# Effective electron mass and mean nearest-neighbour distance in crystals that contain titanium

This table gives effective electron mass and mean nearest-neighbour distance for 12 crystals that contain titanium, all values calculated with PBE in VASP 6.6.1.

| crystal | structure | electron mass (mₑ) | mean nearest-neighbour distance (Å) |
|---|---|---|---|
| Ba2TiSnO6 | Fm-3m | 0.46 | 2.1936 |
| HfTi2Sn3O9 | P4mm | 1.09 | 2.0074 |
| Sr2Ti3PbO9 | P4/mmm | 0.63 | 2.1335 |
| SrTi2SnO6 | Amm2 | 0.93 | 1.9808 |
| LaTi2AuO6 | P4/mmm | 0.42 | 2.1073 |
| Sr3HfTi2O9 | P4/mmm | 0.65 | 2.1428 |
| HfTiC2 | R3m | 0.55 | 2.0761 |
| TiC | zinc blende | 0.56 | 2.0479 |
| HfTiO4 | Pmmn | 0.98 | 1.9809 |
| SrTiAl2O6 | P-3m1 | 3.43 | 1.9168 |
| Ba2Ti3PbO9 | P3m1 | 1.98 | 2.0415 |
| TiPbS3 | Amm2 | 0.66 | 2.3769 |

Among these crystals the effective electron mass is largest for SrTiAl2O6 (3.43 mₑ) and smallest for LaTi2AuO6 (0.42 mₑ). A larger mean nearest-neighbour distance tends to go with a smaller effective electron mass. TiPbS3 departs from this: its mean nearest-neighbour distance is larger than that of LaTi2AuO6 (2.3769 Å against 2.1073 Å), yet its effective electron mass is larger (0.66 mₑ against 0.42 mₑ). The mean nearest-neighbour distance of TiC (2.0479 Å) is close to that of Ba2Ti3PbO9 (2.0415 Å), while the effective electron mass is 0.56 mₑ and 1.98 mₑ respectively.